## Calculated volume per atom and shear modulus for crystals of space group P4/mmm

For 15 crystals of space group P4/mmm, the volume per atom and shear modulus were calculated with PET-MAD-S 1.6 using UPET, and the results are collected below. The column for the mean atomic mass is taken from the formula rather than from the calculations.

```
crystal     volume per atom (Å³)  mean atomic mass (u)  shear modulus (GPa)
NbAu3                     17.790                 171.0                   38
Tl2BrCl                   30.226                 131.0                    9
Te                        32.443                 127.6                    9
La2MgTlAg4                23.772                 117.2                    6
LaCd2Ru2B                 18.186                  96.1                   55
TiAgRu2                   15.037                  89.5                   54
GaInSe2                   23.043                  85.6                   23
TaNbSi2                   16.708                  82.5                   57
BaSrHf2O6                 14.246                  67.8                  105
Sc2PBr3                   25.580                  60.1                   39
CsNaF2                    22.051                  48.5                   14
K2ZrWO6                   13.343                  44.9                  102
BaAl4Si3                  21.396                  41.2                   21
TiAl                      16.096                  37.4                   71
K2CaZnF6                  15.258                  29.8                   28
```

The highest shear modulus belongs to BaSrHf2O6, and the lowest to La2MgTlAg4. Crystals with a larger volume per atom mostly have a lower shear modulus. LaCd2Ru2B and K2CaZnF6 go against this: LaCd2Ru2B has a volume per atom of 18.186 Å³ and K2CaZnF6 one of 15.258 Å³, but the shear modulus is 55 GPa for LaCd2Ru2B and 28 GPa for K2CaZnF6, so that of LaCd2Ru2B is higher.